# Computed effective electron mass and minimum direct gap for crystals of space group Cmcm

Listed here are 8 crystals of space group Cmcm with their effective electron mass and minimum direct gap, calculated with r2SCAN+rVV10 in VASP. All structures were first relaxed with rev-vdW-DF2. Mean atomic masses are taken from the formulas, not from the calculations.

| crystal | mean atomic mass (u) | electron mass (mₑ) | minimum direct gap (eV) |
|---|---|---|---|
| Ge2SbSe2I3 | 101 | 0.30 | 1.149 |
| SnS | 75 | 0.20 | 0.911 |
| GeS | 52 | 0.25 | 1.139 |
| Ge2O3 | 39 | 0.81 | 2.594 |
| AlInBN3 | 32 | 0.32 | 1.560 |
| YAlBN3 | 28 | 0.48 | 1.944 |
| AlGaBN3 | 25 | 0.37 | 2.762 |
| ScAlBN3 | 21 | 0.67 | 0.837 |

Ge2O3 has the largest effective electron mass, at 0.81 mₑ, and SnS the smallest, at 0.20 mₑ. The mean atomic mass tends to be lower in crystals whose effective electron mass is larger. Ge2O3 and AlGaBN3 go against this tendency. The effective electron mass of Ge2O3 is larger (0.81 mₑ against 0.37 mₑ), yet its mean atomic mass is higher (39 u against 25 u).